# Computed elastic constant C33, Poisson's ratio, minimum direct gap and longitudinal speed of sound for crystals that contain copper

This table covers 9 crystals that contain copper. The elastic constant C33, Poisson's ratio, minimum direct gap and longitudinal speed of sound shown for each were computed with WC, and the runs were done in SIESTA 5.4.2.

```
crystal,structure,C33 (GPa),Poisson's ratio,minimum direct gap (eV),longitudinal speed of sound (km/s)
NaLiCu2Se2,P4mm,49.27,0.292,0.4,3.71
BaCu2Se2,I4/mmm,105.06,0.343,0.4,3.76
GaCuTe2,I-42d,78.70,0.300,0.3,3.92
GaCuSe2,I-42d,88.28,0.331,0.2,4.28
Ga3CuP2Te2,P-4m2,101.49,0.302,0.3,4.59
Ga3CuP2Se2,P-4m2,111.33,0.290,0.4,5.11
CuAsS2,P3m1,148.79,0.338,0.8,5.39
ScInCu2O4,P-3m1,357.23,0.384,1.0,5.80
ZnCu2SiS4,I-4,125.83,0.336,1.8,5.92
```

If you sort the crystals by Poisson's ratio, the elastic constant C33 mostly increases along with it, though a few crystals break the pattern. The trend does not hold for GaCuSe2 and Ga3CuP2Se2. With 0.331 against 0.290, GaCuSe2 has the higher Poisson's ratio, and still its elastic constant C33, at 88.28 GPa, is lower than that of Ga3CuP2Se2, at 111.33 GPa. Taking only the 4 crystals that contain gallium, the mean Poisson's ratio is 0.306. The remaining crystals average 0.339.

These calculations do not settle whether each crystal can be made. A few of them have so far been described only on paper.